Point defects in crystals that contain molybdenum: change in volume per atom and distance to the site's neighbours

Calculated values, MACE-MPA-0+D3(BJ) in MACE 0.3.16: change in volume per atom and distance to the site's neighbours for 8 point defects in crystals that contain molybdenum, one row per crystal.

```
crystal    crystal structure                      defect  change in volume (%)  mean distance to neighbours (Å)
WMoSeS3                 P3m1                     8.33% P                -0.548                             2.41
WMo3Se4S4               P3m1                       25% P                -2.544                             2.41
W3MoSe8                 Pmm2  Cl-doped, cell of 24 atoms                 0.009                             2.48
Mo2Se3S                 P3m1  Re-doped, cell of 24 atoms                -0.067                             2.51
WMo3Se3S5                 Pm  As-doped, cell of 24 atoms                 0.547                             2.54
Mo4Se7S                 P3m1                    8.33% Nb                 0.315                             2.57
MoSeS                    R3m                      25% Sb                 2.284                             2.74
WMoTe2Se2               P3m1  Bi-doped, cell of 36 atoms                 0.036                             2.86
```

Where the distance to the site's neighbours is larger, the change in volume per atom is usually larger too. The rule is not strict. Bi-doped WMoTe2Se2 and As-doped WMo3Se3S5 do not fit the trend: distance to the site's neighbours 2.86 Å against 2.54 Å, yet change in volume per atom 0.036 % against 0.547 %, so the change in volume per atom of Bi-doped WMoTe2Se2 is smaller. Mean change in volume per atom: -0.500 % over the 5 crystals that contain tungsten, 0.844 % over all others. The change in volume per atom runs from -2.544 % for WMo3Se4S4 with 25% P up to 2.284 % for MoSeS with 25% Sb.